### Crystals of four elements: calculated effective electron mass, effective hole mass and minimum direct gap

Consider the 8 crystals of four elements in the table below, whose effective electron mass, effective hole mass and minimum direct gap have been obtained from PBEsol+D3 calculations run in SIESTA 5.4.2. The calculations were done on structures relaxed beforehand with a separate method, PBE. Unlike the other columns, the mean atomic mass needs no calculation of this kind, since it follows from the formula.

```
crystal             electron mass (mₑ)  hole mass (mₑ)  minimum direct gap (eV)  mean atomic mass (u)
Zn4SiGeO8 (I-4)                  0.281            3.27                     2.31                  35.0
AlGa2AsP2 (P3m1)                 0.101            0.18                     1.14                  50.5
Be3Cd3Se5S (P3m1)                0.149            0.40                     1.02                  65.9
MgZn3Cd2O6 (C222)                0.121            0.36                     0.57                  45.1
Au2BiSbS4 (Cc)                   0.575            0.65                     1.60                 106.6
Na2Bi2TeS3 (Cm)                  0.207            0.71                     1.27                  86.0
Lu3CuTe2S3 (P-62m)               0.604            0.65                     1.43                 104.4
ZnCdTeSe (Pm)                    0.067            0.19                     0.60                  96.1
```

Of all the crystals in the table, Zn4SiGeO8 has the largest minimum direct gap, 2.31 eV, and MgZn3Cd2O6 the smallest, 0.57 eV. If we order the crystals by minimum direct gap, the effective electron mass mostly increases along the list, so a larger minimum direct gap tends to come with a larger effective electron mass. A case that runs against it is Zn4SiGeO8, whose minimum direct gap of 2.31 eV exceeds the 1.43 eV of Lu3CuTe2S3, while its effective electron mass of 0.281 mₑ is smaller than the value for Lu3CuTe2S3, 0.604 mₑ. If we split the table, the 3 crystals that contain cadmium come to a mean minimum direct gap of 0.73 eV, and the remaining ones to 1.55 eV.